Listed here are 15 crystals that contain cobalt together with their degree of spin polarisation near the Fermi level, maximum atomic spin moment and density of states near the Fermi level, which were computed with PBE using Quantum ESPRESSO 7.5. The geometries were taken from an earlier relaxation with PBEsol.

| crystal | structure | degree of spin polarisation (%) | max. spin moment of an atom (μB) | DOS within 0.2 eV of the Fermi level (states/eV per atom) |
|---|---|---|---|---|
| LaCoO3 | Imma | 60.43 | 1.0 | 0.745 |
| AlCo | P3m1 | 48.16 | 1.4 | 0.886 |
| Co3Ni3Ru2 | P-4m2 | 8.47 | 1.5 | 1.506 |
| VCo4Ru5 | P4/mmm | 32.68 | 1.5 | 1.345 |
| AlCo2Ir | Immm | 59.57 | 1.7 | 0.974 |
| CoCu | P3m1 | 41.36 | 1.7 | 0.532 |
| CoRh | P3m1 | 10.19 | 1.8 | 1.264 |
| Co2RhMo | P3m1 | 24.38 | 1.8 | 1.122 |
| CoRh | WC type | 16.93 | 2.0 | 1.072 |
| CoPd | Cmmm | 74.61 | 2.0 | 0.963 |
| MnFe2Co | Immm | 33.45 | 2.2 | 0.971 |
| Fe2CoNi2 | I4mm | 8.39 | 2.4 | 1.431 |
| FeCo2 | CdI2 type | 58.16 | 2.4 | 0.978 |
| Fe2CoNi | R-3m | 58.09 | 2.4 | 1.179 |
| Fe3Co2 | I4/mmm | 54.67 | 2.8 | 0.635 |

Of all the crystals in the table, Co3Ni3Ru2 shows the highest density of states near the Fermi level (1.506 states/eV per atom) and CoCu the lowest (0.532 states/eV per atom). In general, a higher degree of spin polarisation near the Fermi level goes along with a lower density of states near the Fermi level in this set. The tendency does not hold for every pair. AlCo2Ir has the higher degree of spin polarisation near the Fermi level (59.57 % against 41.36 % for CoCu), yet its density of states near the Fermi level of 0.974 states/eV per atom is higher than that of CoCu, at 0.532 states/eV per atom.